Calculated densities of states near the Fermi level of crystals of three elements

Using PBE calculations run in FLEUR MaX-R8.1, the densities of states near the Fermi level were determined for 9 crystals of three elements. The results are shown below. All structures entering these calculations had previously been relaxed with PBE+D3(BJ). The mean atomic mass listed in the table is obtained from the formula, not from the calculations.

| crystal | structure | DOS within 0.2 eV of the Fermi level (states/eV per atom) | mean atomic mass (u) |
|---|---|---|---|
| Hf3Te2Se4 | P-3m1 | 0.207 | 122.95 |
| VReS4 | P-6m2 | 0.887 | 60.90 |
| TiMoS4 | Cm | 0.568 | 45.34 |
| NbReS4 | P-6m2 | 0.707 | 67.89 |
| SnSbF | P-6m2 | 0.446 | 86.49 |
| HfSiTe | P4/nmm | 0.173 | 111.39 |
| In2BiSb | P4mm | 0.255 | 140.09 |
| Pt2Se3S | Cm | 0.188 | 109.86 |
| NbSeS | P-3m1 | 0.885 | 67.98 |

In these crystals, a higher mean atomic mass generally goes along with a lower density of states near the Fermi level. A counterexample is provided by In2BiSb, whose mean atomic mass of 140.09 u is higher than the 111.39 u of HfSiTe, while its density of states near the Fermi level of 0.255 states/eV per atom is higher than that of HfSiTe, which is 0.173 states/eV per atom. The density of states near the Fermi level ranges from 0.173 states/eV per atom for HfSiTe to 0.887 states/eV per atom for VReS4. The 5 crystals that contain sulfur have a mean density of states near the Fermi level of 0.647 states/eV per atom, while the mean for the remaining crystals is 0.270 states/eV per atom.